The table lists the change in volume per atom and density of states near the Fermi level of 9 point defects in crystals that contain ruthenium, calculated with r2SCAN in GPAW.

```json
[
  {"crystal": "RhRu", "crystal structure": "P-3m1", "defect": "25% Pt", "change in volume (%)": 1.5, "DOS within 0.4 eV of the Fermi level (states/eV per atom)": 1.186},
  {"crystal": "Ru2SiGe", "crystal structure": "P4/mmm", "defect": "25% As", "change in volume (%)": 1.8, "DOS within 0.4 eV of the Fermi level (states/eV per atom)": 0.232},
  {"crystal": "TiRu", "crystal structure": "CsCl type", "defect": "25% Zn", "change in volume (%)": -2.4, "DOS within 0.4 eV of the Fermi level (states/eV per atom)": 0.601},
  {"crystal": "GaRu", "crystal structure": "P4/mmm", "defect": "25% In, −1.5% biaxial strain in the (001) plane", "change in volume (%)": 4.4, "DOS within 0.4 eV of the Fermi level (states/eV per atom)": 0.844},
  {"crystal": "Ba2HfRuO6", "crystal structure": "P4/mmm", "defect": "8.33% F", "change in volume (%)": 1.3, "DOS within 0.4 eV of the Fermi level (states/eV per atom)": 0.188},
  {"crystal": "Ru", "crystal structure": "hcp", "defect": "6.25% Cu, +1.6% biaxial strain in the (0001) plane", "change in volume (%)": -0.3, "DOS within 0.4 eV of the Fermi level (states/eV per atom)": 0.924},
  {"crystal": "RuO2", "crystal structure": "rutile", "defect": "25% N", "change in volume (%)": 0.4, "DOS within 0.4 eV of the Fermi level (states/eV per atom)": 0.778},
  {"crystal": "TiRu5W4", "crystal structure": "P4/mmm", "defect": "25% Ta", "change in volume (%)": 1.3, "DOS within 0.4 eV of the Fermi level (states/eV per atom)": 0.853},
  {"crystal": "RhRu7", "crystal structure": "P-6m2", "defect": "14.3% Mn", "change in volume (%)": -2.4, "DOS within 0.4 eV of the Fermi level (states/eV per atom)": 0.929}
]
```

No clear link between the change in volume per atom and the density of states near the Fermi level appears in these data.